Computed densities for crystals that contain niobium

The densities shown here for 10 crystals that contain niobium come from PBEsol calculations run in Quantum ESPRESSO. The mean atomic mass is taken from the formula rather than from the calculations.

| crystal | mean atomic mass (u) | density (g/cm³) |
|---|---|---|
| Ta4Nb3C7 (R-3m) | 77.61 | 11.8 |
| Nb2Co2SiGe (P-4m2) | 67.40 | 7.6 |
| Hf2NbN3 (I4/mmm) | 81.98 | 12.2 |
| Nb2VB6 (R-3m) | 33.51 | 6.4 |
| NbVMo2Se8 (P2/m) | 80.63 | 7.0 |
| Nb3Rh (Pm-3n) | 95.41 | 9.5 |
| Hf2NbCN2 (Imm2) | 81.65 | 11.9 |
| Nb7V (I4/mmm) | 87.66 | 8.6 |
| TaNbAl12Mo2 (Pmmm) | 49.35 | 5.4 |
| NbCrO4 (Cmmm) | 34.82 | 5.4 |

Crystals with a higher density tend to have a higher mean atomic mass as well. Ta4Nb3C7 doesn't follow this tendency: its density is higher than that of Nb7V (11.8 g/cm³ against 8.6 g/cm³), yet its mean atomic mass is lower (77.61 u against 87.66 u). Nb7V has the heavier atoms but is still the less dense of the two. Its atoms take up more room, at 17.0 Å³ each compared with 11.0 Å³ for Ta4Nb3C7. Because density is mean atomic mass divided by volume per atom, that is enough to put Nb7V behind.